### Volume per atom, Poisson's ratio and Young's modulus computed for crystals of space group Immm

We calculated the volume per atom, Poisson's ratio and Young's modulus of 10 crystals of space group Immm with PBEsol, using VASP 6.6.1. The results are listed below. Unlike the other columns, the mean atomic mass is fixed by the formula alone.

| crystal | volume per atom (Å³) | Poisson's ratio | mean atomic mass (u) | Young's modulus (GPa) |
|---|---|---|---|---|
| HfSi2SnO8 | 10.034 | 0.276 | 40 | 335.0 |
| HfTi2N3 | 10.070 | 0.239 | 53 | 449.7 |
| SiGeSn2O8 | 10.367 | 0.282 | 39 | 292.0 |
| HfTi2C3 | 10.726 | 0.214 | 52 | 443.3 |
| Hf3SiO8 | 11.169 | 0.299 | 58 | 281.2 |
| Hf2TiC3 | 11.499 | 0.207 | 73 | 447.2 |
| Hf3GeO8 | 11.623 | 0.296 | 61 | 273.3 |
| Hf3SnO8 | 12.333 | 0.300 | 65 | 262.3 |
| Li9Bi2Sb | 17.919 | 0.187 | 50 | 58.6 |
| Mg2SnTe3 | 27.771 | 0.267 | 92 | 68.5 |

The Young's modulus ranges from 58.6 GPa for Li9Bi2Sb to 449.7 GPa for HfTi2N3. Crystals with a higher Young's modulus mostly have a smaller volume per atom. Hf2TiC3 and SiGeSn2O8 run counter to this tendency. The Young's modulus of Hf2TiC3 (447.2 GPa) exceeds that of SiGeSn2O8 (292.0 GPa), whereas the volume per atom of Hf2TiC3 (11.499 Å³) is larger than that of SiGeSn2O8 (10.367 Å³). The Young's modulus decreases at every step of the series Hf3SiO8 281.2 GPa, Hf3GeO8 273.3 GPa, Hf3SnO8 262.3 GPa, where only one element changes down a group. Averaged over the 3 crystals that contain titanium, the Young's modulus is 446.7 GPa. For the rest it is 224.4 GPa.